# A look at the density of states near the Fermi level, density and volume per atom of crystals of three elements

Here are 10 crystals of three elements, each with its density of states near the Fermi level, density and volume per atom. None of these numbers is measured. They come from PBE calculations that I ran in the unnamed code.

| crystal | DOS within 0.2 eV of the Fermi level (states/eV per atom) | density (g/cm³) | volume per atom (Å³) |
|---|---|---|---|
| ZnNi3C (Pm-3m) | 0.843 | 7.8 | 10.728 |
| TiTaN2 (Imm2) | 0.651 | 10.3 | 10.394 |
| Ta2Si3Ge (F222) | 0.597 | 8.7 | 16.569 |
| Ni4PtSi3 (R3) | 0.490 | 8.8 | 12.147 |
| Cu2SiP2 (Pmmm) | 0.430 | 4.7 | 15.502 |
| Ti3CN2 (P-3m1) | 0.394 | 5.2 | 9.775 |
| CoNi3Si4 (R3) | 0.302 | 6.4 | 11.283 |
| ZnSiAs2 (R3m) | 0.156 | 4.5 | 22.545 |
| Sc2CO (P-6m2) | 0.061 | 3.5 | 14.138 |
| CaZn2Sb2 (P-3m1) | 0.042 | 5.3 | 26.113 |

The highest density of states near the Fermi level in the table belongs to ZnNi3C, at 0.843 states/eV per atom, and the lowest to CaZn2Sb2, at 0.042 states/eV per atom. Crystals with a higher density of states near the Fermi level mostly turn out to have a higher density as well. The tendency does not hold for ZnNi3C compared with Ni4PtSi3. Although the density of states near the Fermi level of ZnNi3C is higher (0.843 states/eV per atom against 0.490 states/eV per atom), its density, 7.8 g/cm³, is lower than the 8.8 g/cm³ of Ni4PtSi3. Because PBE usually gives slightly larger volumes than measured, the densities here are likely slightly too low.